# The surface energy and mean nearest-neighbour distance of films that contain carbon

The table below listed the surface energy and mean nearest-neighbour distance of 10 films that contain carbon, all calculated with PET-OMAD-S in UPET.

```
crystal         crystal structure    film  surface energy (J/m²)  mean nearest-neighbour distance (Å)
ZrTiW2C4(010)                C2/m   7.8 Å                   3.19                                2.086
Al2CS(11-20)                  R3m   8.6 Å                   1.26                                2.004
TiC(110)              zinc blende   8.3 Å                   1.96                                1.989
LaC2(110)                  I4/mmm   8.4 Å                   0.37                                1.750
ZrTa2C3(10-10)              P-3m1   8.3 Å                   4.03                                2.099
TaMoC2(100)                  Imm2   8.8 Å                   3.18                                2.112
Al4SiC2(11-20)               R-3m   8.9 Å                   1.37                                2.034
Nb2CN(10-10)                 R-3m   5.4 Å                   3.00                                2.030
Nb6C5(110)                   C2/m  13.6 Å                   2.79                                2.103
SiGe4C3(11-20)               P3m1   5.0 Å                   1.08                                1.887
```

At one end of the range stood TaMoC2(100), with a mean nearest-neighbour distance of 2.112 Å, the largest mean nearest-neighbour distance in the table. At the other end stood LaC2(110), with 1.750 Å. On the whole, the mean nearest-neighbour distance was larger where the surface energy was higher. One exception was ZrTiW2C4(010). Its surface energy of 3.19 J/m² was higher than the 2.79 J/m² of Nb6C5(110), but its mean nearest-neighbour distance of 2.086 Å was smaller than the 2.103 Å of Nb6C5(110).